Silicon interstitials and their defect formation energy and maximum gap near the Fermi level

The table below lists defect formation energy and maximum gap near the Fermi level for 6 silicon interstitials, all calculated at the PBE level with CP2K.

\begin{tabular}{lrrrr}
\hline
crystal & crystal structure & defect & defect formation energy (eV) & max. gap near the Fermi level (eV) \\
\hline
SiGe & wurtzite & Si interstitial, cell of 49 atoms & 3.191 & 0.334 \\
Si2GeN4 & Cc & Si interstitial, cell of 29 atoms & 7.359 & 1.564 \\
Si & diamond & Si interstitial, cell of 55 atoms & 4.055 & 0.760 \\
SiO2 & C2 & Si interstitial, cell of 25 atoms & 11.703 & 2.947 \\
CdSiN2 & R3m & Si interstitial, cell of 29 atoms & 0.039 & 0.646 \\
Si3N4 & P31c & Si interstitial, cell of 29 atoms & 8.303 & 1.885 \\
\hline
\end{tabular}

The highest defect formation energy in the table belongs to the Si interstitial in SiO2, at 11.703 eV, and the lowest to the Si interstitial in CdSiN2, at 0.039 eV. Where the maximum gap near the Fermi level is larger, the defect formation energy is usually higher too. Against this trend, the Si interstitial in CdSiN2 has a larger maximum gap near the Fermi level than the Si interstitial in SiGe (0.646 eV and 0.334 eV), but its defect formation energy of 0.039 eV is lower than the 3.191 eV of the Si interstitial in SiGe. The defects are neutral, and their energies are for atoms exchanged with the pure elements.